Results for point defects in crystals that contain cobalt: density of states near the Fermi level and maximum atomic spin moment

I computed the density of states near the Fermi level and maximum atomic spin moment for 8 point defects in crystals that contain cobalt with r2SCAN, using the unnamed plane-wave code, and collect the results in the following table.

| crystal | crystal structure | defect | DOS within 0.4 eV of the Fermi level (states/eV per atom) | max. spin moment of an atom (μB) |
|---|---|---|---|---|
| Co2NiMo2 | I4/mmm | Ga-doped, cell of 25 atoms | 0.8 | 1.8 |
| CoSi | CsCl type | 6.25% Zn | 0.5 | 0.9 |
| Co3W | P6_3/mmc | Cu-doped, cell of 24 atoms | 0.6 | 1.0 |
| Co2B | I4/mcm | Al-doped, cell of 24 atoms | 0.7 | 1.5 |
| TaNb3Co8 | R3m | 12.5% Fe | 1.1 | 2.6 |
| TaCo2 | cubic Laves | V-doped, cell of 24 atoms | 1.0 | 1.6 |
| Co5Ir5Ru2 | P3m1 | 20% Pt | 0.9 | 2.1 |
| CoRu6Mo3 | P3m1 | 11.1% Cr | 0.9 | 2.3 |

Crystals with a higher density of states near the Fermi level mostly have a larger maximum atomic spin moment as well. Not every pair follows this. For V-doped TaCo2 the density of states near the Fermi level is 1.0 states/eV per atom and for Co5Ir5Ru2 with 20% Pt it is 0.9 states/eV per atom, so V-doped TaCo2 has the higher density of states near the Fermi level, yet the maximum atomic spin moment of V-doped TaCo2, 1.6 μB, is smaller than that of Co5Ir5Ru2 with 20% Pt, 2.1 μB. Among these crystals, the density of states near the Fermi level of TaNb3Co8 with 12.5% Fe is highest, at 1.1 states/eV per atom, while that of CoSi with 6.25% Zn is lowest, at 0.5 states/eV per atom.